Calculations with PBE+D3(BJ) in VASP give the maximum atomic spin moment and formation energy of the 12 crystals that contain tellurium collected in the table. The mean atomic mass is not a result of the calculations. It follows directly from the chemical formula. It should be borne in mind that such calculations say nothing about whether each of these crystals can be prepared. Some are known only on paper.

```
crystal	structure	mean atomic mass (u)	max. spin moment of an atom (μB)	formation energy (eV/atom)
Ce2TeI2	R-3m	132.3	1.03	-1.457
LaNdTe6	Amm2	131.1	2.97	-1.074
VBiTe4	Pmn2_1	128.4	1.28	-0.139
LaVTe2Se2	P-6m2	100.5	1.89	-0.698
VWTe2SeS	P3m1	100.2	0.77	-0.466
TiPTe3	R-3	92.3	0.75	-0.255
MgTiP2Te6	C2	90.0	0.47	-0.242
VMoTeSe3	P3m1	85.2	0.85	-0.571
ZrV3Te2Se6	Pm	81.1	1.25	-0.722
V4Te2Se3S3	Pm	66.0	0.77	-0.694
VMoTeS3	P3m1	61.8	0.62	-0.777
TiMoTeS3	P3m1	61.3	0.23	-0.925
```

There is a tendency for mean atomic mass and maximum atomic spin moment to go together: a higher mean atomic mass generally comes with a larger maximum atomic spin moment. An exception is VWTe2SeS: its mean atomic mass is higher than that of ZrV3Te2Se6 (100.2 u against 81.1 u), yet its maximum atomic spin moment is smaller (0.77 μB against 1.25 μB). Dividing the table into the 3 crystals that contain titanium and those that do not gives mean maximum atomic spin moment values of 0.48 μB and 1.27 μB respectively.